### Calculated values of degree of spin polarisation near the Fermi level, maximum atomic spin moment and Fermi velocity for crystals of two elements

For 10 crystals of two elements, the table gives the degree of spin polarisation near the Fermi level, maximum atomic spin moment and Fermi velocity. The values come from calculations with RPBE, carried out in SIESTA 5.4.2. The calculations start from structures relaxed with another method, PBEsol. No calculation enters the mean atomic mass. It is derived from the formula of each crystal.

```
crystal  structure  degree of spin polarisation (%)  max. spin moment of an atom (μB)  mean atomic mass (u)  mean Fermi velocity (×10⁵ m/s)
MnNi     CsCl type                             64.8                              3.45                    57                           3.290
FeRh     CsCl type                             80.2                              3.18                    79                           3.075
FeCo          Cmmm                             63.2                              2.63                    57                           3.895
Fe2Ni        P-3m1                             61.1                              2.51                    57                           3.209
FeNi       WC type                             55.2                              2.51                    57                           3.586
Fe2Co         Fmmm                             35.7                              2.49                    57                           4.099
CrN      rock salt                             70.6                              2.31                    33                           2.280
CoIr          C2/m                             12.1                              1.12                   126                           3.559
TaMn          Cmmm                             36.1                              0.74                   118                           4.224
RuRe     CsCl type                              7.1                              0.41                   144                           4.239
```

Of all crystals in the table, MnNi has the largest maximum atomic spin moment, at 3.45 μB. The smallest maximum atomic spin moment belongs to RuRe, at 0.41 μB. On the whole, the crystals with the larger maximum atomic spin moment are also those with the higher degree of spin polarisation near the Fermi level. The tendency does not hold for Fe2Ni and CrN. Although the maximum atomic spin moment is larger for Fe2Ni, at 2.51 μB compared with 2.31 μB, its degree of spin polarisation near the Fermi level of 61.1 % is lower than the 70.6 % of CrN. For the 5 crystals that contain iron, the mean maximum atomic spin moment is 2.66 μB. It is 1.61 μB for all other crystals.